Calculated values of Young's modulus and volume per atom are given below for 15 crystals that contain zirconium. All calculations were performed with PET-OMat-S in UPET. Calculations of this kind leave open whether all of these crystals can be made, and some of them exist only on paper.

| crystal | Young's modulus (GPa) | volume per atom (Å³) |
|---|---|---|
| ZrW5N6 (P-31m) | 545 | 10.5 |
| Zr2Hf2CN3 (R3m) | 359 | 12.1 |
| Zr2Nb3C2N3 (R3m) | 353 | 11.7 |
| Zr3CN2 (P6_3/mmc) | 349 | 12.5 |
| ZrHfRuN3 (P3m1) | 341 | 11.1 |
| ScZrIr4 (F-43m) | 274 | 17.0 |
| ZrHfV2Si4 (Pm) | 237 | 15.3 |
| ZrHfW2Si4 (Pm) | 230 | 15.8 |
| Zr5Al2C3 (R-3m) | 224 | 16.6 |
| ZrTiCo4Si4 (C2/m) | 221 | 13.2 |
| Zr4Pd3PtSi3Ge (Pm) | 208 | 16.8 |
| Sc2ZrHf5N2 (Amm2) | 160 | 18.6 |
| ZrAl3 (Cu3Au type) | 158 | 17.3 |
| YZr2Al3Ni3 (Cm) | 133 | 16.7 |
| ZrHfCu2 (Pmma) | 96 | 17.3 |

Of the listed crystals, Sc2ZrHf5N2 has the largest volume per atom, at 18.6 Å³, and ZrW5N6 the smallest, at 10.5 Å³. In general, the volume per atom is smaller where the Young's modulus is higher. One exception is given by ScZrIr4 and ZrTiCo4Si4, with values of Young's modulus of 274 GPa and 221 GPa and values of volume per atom of 17.0 Å³ and 13.2 Å³. Here the crystal with the higher Young's modulus, ScZrIr4, has the larger volume per atom. Although the Young's modulus is almost equal for Zr5Al2C3 (224 GPa) and ZrTiCo4Si4 (221 GPa), the volume per atom differs clearly, at 16.6 Å³ against 13.2 Å³. Among the listed crystals, 6 contain nitrogen. Their mean volume per atom is 12.8 Å³, compared with 16.2 Å³ for the rest.